The band gap, mean nearest-neighbour distance and density of crystals of space group C2/m

This table gives calculated band gap, mean nearest-neighbour distance and density for 11 crystals of space group C2/m. The method is SCAN, and the program is VASP.

\begin{tabular}{lrrr}
\hline
crystal & band gap (eV) & mean nearest-neighbour distance (Å) & density (g/cm³) \\
\hline
SiGe2 & 0.7 & 2.38 & 4.40 \\
ScAl6GaN8 & 3.1 & 2.00 & 4.58 \\
Sc5ZrN6 & 0.0 & 2.25 & 4.83 \\
Pb2SO5 & 3.4 & 1.78 & 7.15 \\
Al13Os4 & 0.0 & 2.54 & 7.20 \\
ZrHf5C6 & 0.0 & 2.31 & 11.79 \\
FeCo2Pt & 0.0 & 2.52 & 12.21 \\
Hf4TiN5 & 0.0 & 2.19 & 12.50 \\
ZrHf5N6 & 0.0 & 2.24 & 12.90 \\
TaWSiC & 0.0 & 2.26 & 13.11 \\
Ta4Co7Cu & 0.0 & 2.46 & 13.54 \\
\hline
\end{tabular}

Of all entries, Ta4Co7Cu shows the highest density and SiGe2 the lowest density. Crystals with a higher density mostly have a smaller band gap. Compare Pb2SO5 with SiGe2: a higher density for Pb2SO5 (7.15 g/cm³ against 4.40 g/cm³) comes with a larger band gap (3.4 eV against 0.7 eV). For Pb2SO5 and Al13Os4, the densities almost match at 7.15 g/cm³ and 7.20 g/cm³, yet the band gaps are clearly apart, 3.4 eV against 0.0 eV. The 3 crystals that contain hafnium have a mean density of 12.40 g/cm³, the others one of 8.38 g/cm³.